For 9 films that contain niobium, the density of states near the Fermi level and mean nearest-neighbour distance were calculated with PBE, using GPAW, and the results are collected in the following table.

```
crystal,crystal structure,film,DOS within 0.2 eV of the Fermi level (states/eV per atom),mean nearest-neighbour distance (Å)
NbW(001),P2_1/m,10.6 Å,0.92,2.689
TaNbSi(11-20),P3m1,5.0 Å,0.88,2.498
NbGe2(0001),P6_222,4.5 Å,0.72,2.641
NbSi2(0001),P6_422,13.2 Å,0.69,2.584
Ta2NbGe6(001),C222,13.6 Å,0.64,2.624
Nb3Mo2B5(001),–,"8 Å, Mo at the surface",0.61,2.050
Hf2TaNbC4(010),C2/m,4.8 Å,0.56,2.195
TaNbC2(11-20),R-3m,9.5 Å,0.39,2.169
NbWO4(100),I-4m2,8.0 Å,0.25,1.942
```

At one end of the range lies NbW(001), whose density of states near the Fermi level of 0.92 states/eV per atom is the highest in the table. At the other end lies NbWO4(100), with 0.25 states/eV per atom. The mean nearest-neighbour distance and the density of states near the Fermi level are seen to rise together in most cases, so that crystals with a larger mean nearest-neighbour distance tend to show a higher density of states near the Fermi level. An exception to this is found in Ta2NbGe6(001) and TaNbSi(11-20). The mean nearest-neighbour distance of Ta2NbGe6(001) is larger (2.624 Å against 2.498 Å), yet its density of states near the Fermi level is lower, at 0.64 states/eV per atom compared with 0.88 states/eV per atom.